# Mean nearest-neighbour distance and product of resistivity and mean free path across crystals of two elements

The mean nearest-neighbour distance and product of resistivity and mean free path shown below for 10 crystals of two elements were calculated with PBEsol, with every run done in VASP 6.6.1.

| crystal | structure | mean nearest-neighbour distance (Å) | resistivity × mean free path (×10⁻¹⁶ Ω m²) |
|---|---|---|---|
| BaGe | Cmcm | 3.01 | 50.26 |
| BaAu2 | P6/mmm | 3.00 | 22.71 |
| CaPb3 | Cu3Au type | 3.44 | 21.28 |
| TiAu | P4/nmm | 2.70 | 13.85 |
| BeCd2 | C2/c | 2.55 | 11.24 |
| InAg | P-3m1 | 2.87 | 8.90 |
| AlNi | P4/mmm | 2.48 | 7.26 |
| AuPd3 | Pmm2 | 2.74 | 6.56 |
| NiPd | P4/nmm | 2.50 | 6.51 |
| CrFe | P4/nmm | 2.42 | 5.81 |

The largest mean nearest-neighbour distance in the table, 3.44 Å, is found for CaPb3. At the other end, CrFe has the smallest mean nearest-neighbour distance, 2.42 Å. Where the mean nearest-neighbour distance is larger, the product of resistivity and mean free path is usually larger too.

The rule does not hold for every pair. Although InAg has the larger mean nearest-neighbour distance (2.87 Å, compared with 2.70 Å for TiAu), its product of resistivity and mean free path of 8.90 ×10⁻¹⁶ Ω m² is smaller than the 13.85 ×10⁻¹⁶ Ω m² of TiAu. The same kind of exception appears for AuPd3 and BeCd2. With 2.74 Å, AuPd3 has a larger mean nearest-neighbour distance than BeCd2, which has 2.55 Å. Even so, the product of resistivity and mean free path of AuPd3 (6.56 ×10⁻¹⁶ Ω m²) is smaller than that of BeCd2 (11.24 ×10⁻¹⁶ Ω m²). Compare BaGe (mean nearest-neighbour distance 3.01 Å, product of resistivity and mean free path 50.26 ×10⁻¹⁶ Ω m²) with BaAu2 (mean nearest-neighbour distance 3.00 Å, product of resistivity and mean free path 22.71 ×10⁻¹⁶ Ω m²). The mean nearest-neighbour distance nearly agrees, while the product of resistivity and mean free path does not.